## A look at work function and density of states near the Fermi level across films with (110) faces

We calculated work function and density of states near the Fermi level for 8 films with (110) faces with revPBE, using SIESTA 5.4.2, and put the results in the table below. Before any of this, the crystal structures were relaxed using PBEsol.

```
crystal         crystal structure    film  work function (eV)  DOS within 0.2 eV of the Fermi level (states/eV per atom)
CoCuPt2(110)                 Pmmm   8.6 Å                4.89                                                      0.989
AlCo2Pt(110)                 Pmmm   8.5 Å                4.59                                                      1.289
TiAlCoRh(110)                P4mm   4.2 Å                4.15                                                      0.724
Ni(110)                       fcc  14.7 Å                3.94                                                      1.697
GaInPt(110)          half-Heusler   4.4 Å                3.80                                                      0.557
Mg2ZnPd(110)               P4/mmm   9.1 Å                3.41                                                      0.368
Sr3Zn4Sb4(110)               Immm   6.6 Å                2.52                                                      0.292
YZnPt(110)                   I4mm   5.0 Å                2.44                                                      0.703
```

There's a general trend here: the higher the density of states near the Fermi level, the larger the work function, more or less. It doesn't hold for Ni(110) compared with CoCuPt2(110). Its density of states near the Fermi level is higher (1.697 states/eV per atom against 0.989 states/eV per atom), yet its work function, at 3.94 eV, is smaller than that of CoCuPt2(110), at 4.89 eV. Likewise, for YZnPt(110) and Mg2ZnPd(110) the density of states near the Fermi level is higher for YZnPt(110) (0.703 states/eV per atom vs. 0.368 states/eV per atom), while the work function of YZnPt(110) is smaller, 2.44 eV against 3.41 eV.